For 11 point defects in crystals that contain selenium, we calculated the distance to the site's neighbours, change in volume per atom and density of states near the Fermi level with rev-vdW-DF2, using VASP 6.6.1, and gathered the results in the table.

```
crystal      crystal structure                                           defect  mean distance to neighbours (Å)  change in volume (%)  DOS within 0.4 eV of the Fermi level (states/eV per atom)
ZrVSe2S2                 P-3m1                        N-doped, cell of 24 atoms                            2.059                -3.442                                                      0.437
VSnSe2S2                 P-3m1                       In-doped, cell of 24 atoms                            2.588                -2.638                                                      0.512
HfTeSe                   P-6m2                                         12.5% Ta                            2.818                -1.458                                                      0.500
ZrTi2Se3S3                P3m1                                         16.7% As                            2.671                -1.453                                                      0.362
ZrPtSe2S2                 P3m1                        Y-doped, cell of 24 atoms                            2.731                -0.890                                                      0.209
ZrHf3Te4Se4               P3m1                       As-doped, cell of 36 atoms                            2.651                -0.565                                                      0.268
TaWTe2Se2                 P3m1  12.5% N, +2% biaxial strain in the (0001) plane                            2.015                -0.425                                                      0.446
TaWSe4                   P-6m2                       Mo-doped, cell of 24 atoms                            2.559                -0.046                                                      0.391
PtSnSe4                   P2/m                       Zr-doped, cell of 24 atoms                            2.715                 0.426                                                      0.188
Pt2Se3S                   P3m1                                         8.33% Br                            2.676                 1.869                                                      0.329
TaWTeSe3                  P3m1                       Sb-doped, cell of 24 atoms                            2.879                 3.017                                                      0.582
```

No crystal in the table exceeds the density of states near the Fermi level of Sb-doped TaWTeSe3, at 0.582 states/eV per atom, and none falls below that of Zr-doped PtSnSe4, at 0.188 states/eV per atom. In this set, the change in volume per atom does not follow the density of states near the Fermi level in any obvious way. On average, the density of states near the Fermi level is 0.242 states/eV per atom for the 3 crystals that contain platinum and 0.437 states/eV per atom for the others.